This log entry collects the c-axis Drude plasma energy and formation energy of 8 crystals that contain calcium, calculated at the PBE level in VASP 6.6.1.

```
crystal            c-axis Drude plasma energy (eV)  formation energy (eV/atom)
CaCuO2 (P4/mmm)                                0.6                      -1.787
CaCuS2 (P4/mmm)                                0.6                      -1.001
CaPd2P2 (I4/mmm)                               6.0                      -0.857
Ca2N (R-3m)                                    0.9                      -0.761
CaPd2As2 (I4/mmm)                              5.8                      -0.733
CaPd2Ge2 (I4/mmm)                              5.7                      -0.700
CaNi2Si2 (I4/mmm)                              5.3                      -0.644
CaAu2Si2 (I4/mmm)                              6.1                      -0.492
```

Mean c-axis Drude plasma energy: 5.8 eV for the 3 crystals that contain palladium, 2.7 eV for all others. Set side by side, formation energy and c-axis Drude plasma energy mostly move in the same direction, a higher formation energy going with a higher c-axis Drude plasma energy. Not every pair follows the tendency. The formation energy of CaNi2Si2 is higher than that of CaPd2P2 (-0.644 eV/atom versus -0.857 eV/atom), while its c-axis Drude plasma energy of 5.3 eV is lower than the 6.0 eV of CaPd2P2.